The following values of density, mean nearest-neighbour distance and minimum direct gap were obtained by calculation for 7 crystals of four elements. All calculations used PBE as implemented in GPAW.

```
crystal     structure  density (g/cm³)  mean nearest-neighbour distance (Å)  minimum direct gap (eV)
Rb2SrCaBr6     P2_1/c            3.372                                 3.06                     4.50
Al6SbAs4P          Cm            3.529                                 2.46                     1.41
CsPbBrCl2      P4/mmm            4.125                                 3.13                     1.81
Li2Zn2AsP         R3m            4.129                                 2.51                     0.92
AlGaIn2As4       Fmm2            4.924                                 2.53                     0.15
ZrHfN2F2        P-4m2            8.014                                 2.24                     3.59
Ti2SnPb3O9     P4/mmm            8.352                                 2.15                     1.78
```

A larger mean nearest-neighbour distance mostly goes together with a lower density in this table. An exception is found in AlGaIn2As4 and Al6SbAs4P: the mean nearest-neighbour distance of AlGaIn2As4 is larger (2.53 Å against 2.46 Å), but its density of 4.924 g/cm³ is higher than the 3.529 g/cm³ of Al6SbAs4P. The mean nearest-neighbour distance ranges from 2.15 Å for Ti2SnPb3O9 to 3.13 Å for CsPbBrCl2.

As a rule, PBE gives somewhat large volumes and hence somewhat low densities. It should be recorded that calculations of this type do not settle whether the crystals can be made, and some have not been made.